Below are bulk modulus, density and mean nearest-neighbour distance of 10 crystals that contain nitrogen. All values come from LDA calculations in VASP 6.6.1.

| crystal | bulk modulus (GPa) | density (g/cm³) | mean nearest-neighbour distance (Å) |
|---|---|---|---|
| AlN (rock salt) | 276.7 | 4.197 | 2.0091 |
| Y3InN4 (R-3m) | 183.1 | 6.707 | 2.3767 |
| MgBe2N2 (P-3m1) | 205.2 | 3.170 | 1.8339 |
| Sc3Ga2N5 (C2/m) | 226.5 | 5.541 | 2.0971 |
| YGa3N4 (Pm-3m) | 195.6 | 6.805 | 2.2105 |
| YScIn2N4 (P2/m) | 196.1 | 7.047 | 2.2867 |
| LiZnN (P-43m) | 121.0 | 4.974 | 2.1023 |
| NaNO3 (R-3c) | 41.0 | 2.516 | 1.4640 |
| LuN (rock salt) | 208.6 | 12.384 | 2.3312 |
| WMoN2 (Pmm2) | 405.7 | 12.924 | 2.1522 |

- The mean nearest-neighbour distance and the density largely follow each other: a larger mean nearest-neighbour distance usually comes with a higher density.
- Against this tendency, Y3InN4 has a larger mean nearest-neighbour distance than WMoN2 (2.3767 Å against 2.1522 Å) and still a lower density (6.707 g/cm³ against 12.924 g/cm³).
- The highest density is found for WMoN2 and the lowest density for NaNO3, at 12.924 g/cm³ and 2.516 g/cm³.